### Computed band gap, electron affinity and ionisation energy for films that contain carbon

The table lists the band gap, electron affinity and ionisation energy of 7 films that contain carbon, calculated with PW91 in SIESTA 5.4.2. The crystal structures come from a prior relaxation with PBEsol.

| crystal | crystal structure | film | band gap (eV) | electron affinity (eV) | ionisation energy (eV) |
|---|---|---|---|---|---|
| SnC(10-10) | wurtzite | 6.1 Å, H-capped | 2.494 | 2.114 | 4.61 |
| PbCO3(010) | – | 8 Å, O at the surface | 3.524 | 3.090 | 6.61 |
| Pb3C3S2O7(010) | – | 8 Å, S at the surface | 2.176 | 3.209 | 5.39 |
| Pb3Se2C3O7(010) | – | 8 Å, Se at the surface | 1.697 | 3.264 | 4.96 |
| TiSiC2(11-20) | P6_3mc | 6.4 Å | 0.836 | 3.355 | 4.19 |
| VGaC2(11-20) | P6_3mc | 8.3 Å | 0.388 | 3.948 | 4.34 |
| Si3C(100) | Pmn2_1 | 6.7 Å | 0.168 | 4.481 | 4.65 |

In general, the electron affinity falls as the band gap rises, although not in every case. PbCO3(010) departs from this tendency: its band gap is larger than that of SnC(10-10) (3.524 eV against 2.494 eV), yet its electron affinity is larger (3.090 eV against 2.114 eV). The largest band gap belongs to PbCO3(010) (3.524 eV), the smallest to Si3C(100) (0.168 eV).